The table lists density, maximum zone-centre phonon frequency without LO shift and volume per atom for 6 crystals of space group P6_3/mmc, calculated with PET-MAD-S 1.6 in UPET. Unlike the other values, the mean atomic mass is not computed. It is derived from the formula.

| crystal | density (g/cm³) | max. phonon at Γ, no LO shift (cm⁻¹) | volume per atom (Å³) | mean atomic mass (u) |
|---|---|---|---|---|
| RbCl | 2.252 | 135.1 | 44.582 | 60.5 |
| TaSnS2 | 7.155 | 385.1 | 21.108 | 90.9 |
| Zr3C2 | 6.164 | 582.7 | 16.040 | 59.5 |
| AlInO3 | 5.801 | 799.0 | 10.866 | 38.0 |
| LiTaS2 | 5.543 | 581.5 | 18.873 | 63.0 |
| Nb2AlC | 6.416 | 615.5 | 14.545 | 56.2 |

Without exception, the crystals sorted by volume per atom appear in reverse order when sorted by maximum zone-centre phonon frequency without LO shift.